**Elastic constant C12 and minimum direct gap across crystals of space group P4/mmm**

The table below covers 9 crystals of space group P4/mmm and gives the elastic constant C12 and minimum direct gap of each. AM05 calculations in SIESTA supply every value.

| crystal | C12 (GPa) | minimum direct gap (eV) |
|---|---|---|
| Ba2ScTaO6 | 87.9 | 1.1 |
| Ba2ZrHfO6 | 78.7 | 3.4 |
| ScAlN2 | 57.8 | 0.6 |
| CsPbIF2 | 30.8 | 2.0 |
| CsMg4As2P | 15.6 | 1.4 |
| TiSF2 | 14.0 | 0.2 |
| HfSF2 | 11.3 | 1.5 |
| ZrSF2 | 8.5 | 1.2 |
| KBaI2Br | 3.8 | 3.8 |

In these data, the elastic constant C12 does not follow the minimum direct gap in any clear way.

Calculations of this kind cannot tell whether every crystal here can be made. Some of them exist only on paper.